Ionisation energy and band gap across single layers, computed values

Each of the 6 single layers in the table was calculated with PBE in SIESTA 5.4.2, and the columns give the ionisation energy and band gap that came out.

| crystal | ionisation energy (eV) | band gap (eV) |
|---|---|---|
| ZrHfTiSe6 | 5.409 | 0.20 |
| YCl3 | 8.311 | 4.99 |
| C | 4.545 | 0.00 |
| Y2Te3 | 5.801 | 1.23 |
| CdI2 | 6.345 | 2.55 |
| Cr3CoS4Br4 | 5.756 | 0.00 |

Crystals with a larger band gap tend to have a higher ionisation energy as well, though this is not a strict rule. Compare ZrHfTiSe6 with Cr3CoS4Br4. Although ZrHfTiSe6 has a larger band gap (0.20 eV versus 0.00 eV), its ionisation energy is lower (5.409 eV versus 5.756 eV).